Below you will find gap between filled and empty levels and defect formation energy of 14 point defects in crystals that contain oxygen. The numbers come from LDA calculations run in CP2K.

\begin{tabular}{lrrrr}
\hline
crystal & crystal structure & defect & gap between filled and empty levels (eV) & defect formation energy (eV) \\
\hline
SiO2 & C2 & O vacancy (site 3 of 5), cell of 23 atoms & 5.247 & 5.76 \\
AlGa2InO6 & Cm & O vacancy (next to 2 Al and 1 Ga), cell of 29 atoms & 1.219 & 5.16 \\
TiGe2SnO8 & Cmmm & Sn-on-Ge antisite, cell of 24 atoms & 1.789 & 0.60 \\
Ti2SnPb3O9 & Cm & Pb vacancy (3-fold site), cell of 44 atoms & 0.442 & 4.30 \\
Ge3SnO8 & Cmmm & Sn-on-Ge antisite (site 1 of 2), cell of 24 atoms & 1.819 & 0.73 \\
GeO2 & P4\_2/mnm & H interstitial, cell of 25 atoms & 0.000 & 1.72 \\
GeSnO2 & P4/nmm & O vacancy (next to 4 Ge), cell of 31 atoms & 0.000 & 4.35 \\
Mg4ZnCdO6 & P2/m & O vacancy (site 3 of 4), cell of 23 atoms & 0.459 & 6.98 \\
MgSn3O4 & I4mm & Sn-on-Mg antisite, cell of 32 atoms & 0.922 & 1.82 \\
Hg2SO4 & P2/c & Hg vacancy, cell of 27 atoms & 1.666 & 2.09 \\
ZrSn3O8 & Immm & O vacancy (site 3 of 3), cell of 23 atoms & 1.230 & 4.57 \\
Mg3Zn2O5 & C2/m & O vacancy (next to 5 Mg and 1 Zn), cell of 29 atoms & 2.396 & 6.44 \\
LaIO & P4/nmm & H interstitial, cell of 25 atoms & 0.000 & 2.74 \\
TiO2 & Fd-3m & O vacancy, cell of 23 atoms & 0.495 & 6.45 \\
\hline
\end{tabular}

We could not find any clear link between defect formation energy and gap between filled and empty levels in these results. All defects here are neutral. Energies refer to atoms exchanged with the pure elements.